### Maximum gap near the Fermi level and distance to the site's neighbours of point defects in crystals that contain platinum

Below you will find 13 point defects in crystals that contain platinum, each with its maximum gap near the Fermi level and distance to the site's neighbours as calculated in VASP 6.6.1 with PBEsol.

| crystal | crystal structure | defect | max. gap near the Fermi level (eV) | mean distance to neighbours (Å) |
|---|---|---|---|---|
| TiPtSn | half-Heusler | Sc-doped, cell of 24 atoms | 0.70 | 2.726 |
| Hf2NiPtGe2 | R3m | Al-doped, cell of 24 atoms | 0.69 | 2.571 |
| PtSe2 | – | Cl-doped, sheet, cell of 36 atoms | 1.14 | 2.544 |
| Pt4TeSe3S4 | – | 25% Ga, sheet | 0.82 | 2.538 |
| PtP2 | Pa-3 | Te-doped, cell of 48 atoms | 1.02 | 2.514 |
| La2Pt2O7 | Fd-3m | Bi-doped, cell of 44 atoms | 0.71 | 2.478 |
| NaPt2Se3 | P6_3mc | As-doped, cell of 24 atoms | 0.28 | 2.416 |
| PtS2 | – | 14.3% Al, sheet | 1.89 | 2.411 |
| KPt2S3 | R-3m | P-doped, cell of 24 atoms | 0.37 | 2.289 |
| Mg2Pt3O8 | R-3m | In-doped, cell of 26 atoms | 1.60 | 2.236 |
| PtS | P4_2/mmc | N-doped, −1% biaxial strain in the (001) plane, cell of 32 atoms | 0.45 | 2.109 |
| Pt3Se5S | – | N-doped, sheet, cell of 36 atoms | 0.76 | 2.087 |
| Cs2PtF6 | Fm-3m | 16.7% O | 1.41 | 1.860 |

The maximum gap near the Fermi level ranges from 0.28 eV for As-doped NaPt2Se3 up to 1.89 eV for PtS2 with 14.3% Al. There is no clear pattern linking the maximum gap near the Fermi level to the distance to the site's neighbours in these data.